# Values of mean nearest-neighbour distance and maximum atomic spin moment in films that contain cobalt

Here are 17 films that contain cobalt with their mean nearest-neighbour distance and maximum atomic spin moment. The values were calculated with LDA, using VASP.

```
crystal           crystal structure                     film  mean nearest-neighbour distance (Å)  max. spin moment of an atom (μB)
In2CoNi(110)                 P4/mmm                    4.3 Å                               2.5954                             0.804
CoIr(11-20)                    R-3m                    7.8 Å                               2.4646                             1.480
TiFeCoRe(110)                  P4mm                    4.2 Å                               2.3800                             1.521
FeCoNi(100)                    C2/m                   17.8 Å                               2.3904                             1.689
Fe2CoNi2Rh(100)                   –  12 Å, Rh at the surface                               2.4013                             1.718
CoRh(100)                      Pmmn                    5.2 Å                               2.3968                             1.725
CoCuAg(110)                    I4mm                    3.7 Å                               2.3764                             1.729
CoPd(10-10)                   P-3m1                    4.5 Å                               2.4135                             1.829
Fe2CoNi2Pt(100)                   –  12 Å, Pt at the surface                               2.3999                             1.915
Co3Pd4(100)                    C2/m                    5.2 Å                               2.4853                             1.936
TiFe2Co3(110)                     –  12 Å, Ti at the surface                               2.3684                             2.531
AlFe2Co3(110)                     –  12 Å, Al at the surface                               2.3483                             2.552
FeCoRuSi(110)                 F-43m                    4.0 Å                               2.3685                             2.598
FeCo(110)                         –  12 Å, Fe at the surface                               2.3621                             2.695
Fe2CoNi(110)                 P4/mmm                    8.1 Å                               2.3501                             2.740
MnCo2Si(110)                Heusler                    5.8 Å                               2.3294                             3.078
Li3AlFeCoO6(010)                  –   8 Å, Fe at the surface                               1.8851                             3.166
```

Of the crystals in the table, In2CoNi(110) has the largest mean nearest-neighbour distance (2.5954 Å) and Li3AlFeCoO6(010) the smallest mean nearest-neighbour distance (1.8851 Å). On the whole, the maximum atomic spin moment goes down as the mean nearest-neighbour distance goes up: where the mean nearest-neighbour distance is larger, the maximum atomic spin moment is mostly smaller. An example that does not fit is Co3Pd4(100), whose mean nearest-neighbour distance of 2.4853 Å is larger than the 2.3800 Å of TiFeCoRe(110), while its maximum atomic spin moment, at 1.936 μB, is larger than the 1.521 μB of TiFeCoRe(110).